Below are calculated maximum gap near the Fermi level and maximum shift of a host atom for 10 point defects in crystals that contain scandium. The calculations used PBEsol and ran in Quantum ESPRESSO.

```
crystal	crystal structure	defect	max. gap near the Fermi level (eV)	max. shift of a host atom (Å)
ScNbO4	P2/c	Sc-on-Nb antisite, cell of 24 atoms	3.4	0.12
Sc2CdO4	spinel	Sc vacancy, cell of 27 atoms	2.6	0.28
ScAlCdO4	R3m	Cd vacancy, cell of 27 atoms	2.4	0.18
YScAl4N6	Cm	Li interstitial, cell of 37 atoms	2.4	0.19
Sc2SO2	P6_3/mmc	O vacancy, cell of 29 atoms	1.4	0.07
YScAlInN4	P2/m	Y-on-Sc antisite, cell of 32 atoms	1.4	0.08
ScAlInN3	P3m1	N vacancy (next to 3 In and 3 Sc), cell of 23 atoms	1.3	0.06
Sc2AlGa2N5	R-3m	Ga-on-Al antisite, cell of 40 atoms	1.2	0.04
YSc4N5	R-3m	N vacancy (site 2 of 3), cell of 29 atoms	0.4	0.12
Sc3GaN4	Pmmm	Sc-on-Ga antisite, cell of 32 atoms	0.3	0.04
```

Split the table in two. The 4 crystals that contain oxygen average 0.16 Å in maximum shift of a host atom, the rest 0.09 Å. Crystals with a larger maximum shift of a host atom mostly have a larger maximum gap near the Fermi level as well. The rule is not strict, though. Not every crystal fits. The Li interstitial in YScAl4N6 has a larger maximum shift of a host atom than the Sc-on-Nb antisite in ScNbO4, 0.19 Å against 0.12 Å. Yet its maximum gap near the Fermi level is smaller, 2.4 eV against 3.4 eV.